For 18 crystals of space group P4_2/mnm, the band gap and formation energy were calculated with r2SCAN using GPAW 26.7.0, and the results are given below. Mean atomic masses are taken from the formulas, while all other values are calculated.

| crystal | band gap (eV) | mean atomic mass (u) | formation energy (eV/atom) |
|---|---|---|---|
| ZrO2 | 4.114 | 41.1 | -3.71 |
| MnF2 | 2.804 | 31.0 | -2.83 |
| Ta2NiO6 | 2.484 | 57.4 | -2.69 |
| SiC | 2.472 | 20.0 | -0.24 |
| MgSb2O6 | 2.189 | 40.4 | -1.99 |
| AlP | 2.166 | 29.0 | -0.68 |
| K2Zn6O7 | 1.387 | 38.8 | -1.60 |
| FeF2 | 1.265 | 31.3 | -2.33 |
| In3Fe | 0.376 | 100.1 | 0.13 |
| HfNb2O6 | 0.361 | 51.1 | -3.07 |
| Al3Ru | 0.258 | 45.5 | -0.52 |
| Tl3Ru | 0.236 | 178.6 | 0.13 |
| Zn2C | 0.000 | 47.6 | 0.54 |
| HfNi4P2 | 0.000 | 67.9 | -0.79 |
| Tl3Fe | 0.000 | 167.2 | 0.27 |
| HfNi4As2 | 0.000 | 80.4 | -0.50 |
| Nb2WO6 | 0.000 | 51.7 | -2.50 |
| BiO2 | 0.000 | 80.3 | -1.00 |

ZrO2 and MgSb2O6 have nearly the same mean atomic mass, 41.1 u and 40.4 u, but clearly different band gap: 4.114 eV against 2.189 eV. In this table, the band gap tends to fall as the mean atomic mass rises. In3Fe has a higher mean atomic mass than Zn2C (100.1 u against 47.6 u), yet its band gap is larger: 0.376 eV against 0.000 eV. Averaged over the 3 crystals that contain hafnium, the band gap is 0.120 eV, compared with 1.317 eV for the rest.